Crystals of space group R3m that contain nitrogen: calculated density of states near the Fermi level and Fermi velocity

For 7 crystals of space group R3m that contain nitrogen, the density of states near the Fermi level and Fermi velocity given below were calculated with r2SCAN using the unnamed plane-wave code. The geometries come from an earlier relaxation with PBEsol.

```
crystal  DOS within 0.2 eV of the Fermi level (states/eV per atom)  mean Fermi velocity (×10⁵ m/s)
HfVN2                                                          0.4                             3.0
TiCrCN                                                         0.4                             3.8
HfTiN2                                                         0.3                             5.1
ZrHfN2                                                         0.3                             6.8
HfNbCN                                                         0.3                             6.9
ZrHfCN                                                         0.2                             9.0
TiTaCN                                                         0.3                             7.0
```

Comparing any two crystals, the one with the higher Fermi velocity usually has the lower density of states near the Fermi level. The highest Fermi velocity belongs to ZrHfCN, at 9.0 ×10⁵ m/s. The lowest belongs to HfVN2, at 3.0 ×10⁵ m/s.